Here are 20 crystals that contain iron. For each one we give the magnetocrystalline anisotropy per volume and formation energy, calculated with PBEsol in VASP 6.6.1.

```
crystal     structure  magnetic anisotropy per volume, positive for an easy axis (MJ/m³)  formation energy (eV/atom)
FeCo2Ni          Pmm2                                                               −0.8                        0.02
FeNiAs          P-62m                                                               −0.6                       −0.19
In2Fe4Co         R-3m                                                               −0.2                        0.12
MnFe3Co2        P-3m1                                                               −0.2                        0.06
Mn4FeCo3       P4/mmm                                                               −0.1                        0.04
GaFe3Co4       P4/mmm                                                               −0.1                       −0.13
FeCu3Se2S2      P-42m                                                               −0.1                       −0.25
FeCu3S4         P-43m                                                                0.0                       −0.31
ZnFeCo2       Heusler                                                                0.0                       −0.04
MnFe        CsCl type                                                                0.0                        0.08
Fe6SiPb          R-3m                                                                0.1                        0.04
Fe2CoNi4Pd       Pmma                                                                0.2                       −0.05
Mn2Fe3Co        P-3m1                                                                0.3                        0.10
Fe2CoNi4Pd     P4/mmm                                                                0.4                       −0.04
FeCo4Ni3        P-6m2                                                                0.6                       −0.01
Al3Fe2Ni3        Amm2                                                                0.6                       −0.45
Ga2Fe4Co         R-3m                                                                0.9                       −0.16
FePt3          P4/mmm                                                                1.1                       −0.20
FeNi2       CdI2 type                                                                1.6                       −0.01
Fe5Cu3           R-3m                                                                3.5                        0.17
```

Fe5Cu3 has the highest magnetocrystalline anisotropy per volume in the table, at 3.5 MJ/m³. FeCo2Ni has the lowest magnetocrystalline anisotropy per volume, at -0.8 MJ/m³. In this table, the formation energy and the magnetocrystalline anisotropy per volume show no clear relation. Among the crystals that contain copper, 3 in all, the mean magnetocrystalline anisotropy per volume is 1.1 MJ/m³. Among the others it is 0.2 MJ/m³.